Calculations with PBE in CP2K provide the formation energy and density of states at the Fermi level of 6 crystals of space group Pm-3m that contain carbon, which are set out in the table below. It should be kept in mind that the mean atomic mass is determined by the formula and is not an outcome of the calculations.

| crystal | mean atomic mass (u) | formation energy (eV/atom) | DOS at the Fermi level (states/eV per atom) |
|---|---|---|---|
| Pt4C | 158.5 | 0.4969 | 1.0 |
| Ir4C | 156.2 | 0.6854 | 1.2 |
| Pd4C | 87.5 | 0.2695 | 0.9 |
| Ta3NbC4 | 85.5 | -0.6897 | 0.3 |
| Hf3NbC4 | 84.6 | -0.9645 | 0.2 |
| Ru4C | 83.3 | 0.4179 | 1.2 |

As a rough tendency, rather than a strict rule, the density of states at the Fermi level is higher for those crystals whose formation energy is higher. Pt4C runs against this tendency: its formation energy of 0.4969 eV/atom is higher than that of Ru4C (0.4179 eV/atom), yet its density of states at the Fermi level, 1.0 states/eV per atom, is lower than the 1.2 states/eV per atom found for Ru4C.